### Band gap and lattice parameter b across a set of crystals of space group P2 that contain oxygen

Each row of the table is one of 15 crystals of space group P2 that contain oxygen, and the columns give the band gap and lattice parameter b. These values were obtained by calculation with PBE in GPAW 26.7.0.

```
crystal    band gap (eV)   b (Å)
SiGePbO6           1.526  6.0772
SiGe2SnO8          1.821  5.4252
ZrHfGe2O8          3.338  5.5073
ZrSiO4             4.922  5.6316
ZrHf2TiO8          2.999  5.6150
SiGe3O8            2.082  5.3353
MgCdWMoO8          2.611  5.8762
SiGe2PbO8          0.874  5.4937
MgCuW2O8           0.000  5.7985
HfSiGe2O8          2.689  5.3243
MgCdMo2O8          2.370  5.9030
HfSiSnO6           3.405  6.3712
Co2WMoO8           0.000  5.7142
ZrHfTi2O8          2.796  5.5314
InCu3O2            0.000  4.3880
```

For lattice parameter b, the table runs from 4.3880 Å for InCu3O2 up to 6.3712 Å for HfSiSnO6. Plotting band gap against lattice parameter b for these crystals would give no clear trend. For MgCdWMoO8, the lattice parameter b is 5.8762 Å and the band gap is 2.611 eV. For MgCuW2O8, the lattice parameter b is 5.7985 Å, close to that of MgCdWMoO8, but the band gap is 0.000 eV.